## A worked example: distance to the site's neighbours and change in volume per atom in point defects in crystals that contain selenium

We calculated the distance to the site's neighbours and change in volume per atom of 14 point defects in crystals that contain selenium with rev-vdW-DF2, running the calculations in CP2K 2026.2. The table gathers the results.

| crystal | crystal structure | defect | mean distance to neighbours (Å) | change in volume (%) |
|---|---|---|---|---|
| Mo4Se7S | P3m1 | 8.33% Sb | 2.738 | 2.767 |
| Bi3TeSe2 | P3m1 | 25% Cl | 2.997 | 1.145 |
| WMoSe3S | P3m1 | 25% Nb | 2.591 | 0.655 |
| W4SeS7 | P3m1 | 14.3% Cl | 2.590 | 0.654 |
| TaWSeS3 | P3m1 | As-doped, cell of 24 atoms | 2.560 | 0.593 |
| HfSn4Se10 | P-3m1 | 8.33% Bi | 2.899 | 0.342 |
| HfSeS | P-3m1 | Zr-doped, cell of 24 atoms | 2.688 | 0.230 |
| ZrSnSe3S | P3m1 | Br-doped, −1% biaxial strain in the (0001) plane, cell of 24 atoms | 2.818 | 0.161 |
| TaMoSe4 | P-6m2 | Nb-doped, cell of 24 atoms | 2.606 | -0.104 |
| CdHgSeS | R3m | 14.3% As | 2.607 | -0.147 |
| ZrSnSe4 | P-3m1 | 25% In | 2.797 | -0.430 |
| Sn2Pb3Se4S | Cm | 11.1% In | 3.008 | -1.264 |
| Cd5HgSe5S | R3 | Li-doped, cell of 24 atoms | 2.531 | -2.051 |
| InSe | R3m | 12.5% Pd | 2.702 | -6.556 |

Scanning the change in volume per atom column, you will find the largest value for Mo4Se7S with 8.33% Sb, at 2.767 %, and the smallest for InSe with 12.5% Pd, at -6.556 %. Plotting change in volume per atom against distance to the site's neighbours for these crystals would give no clear trend. Compare Zr-doped HfSeS and InSe with 12.5% Pd. Their distance to the site's neighbours is almost identical (2.688 Å and 2.702 Å), while their change in volume per atom differs clearly (0.230 % and -6.556 %).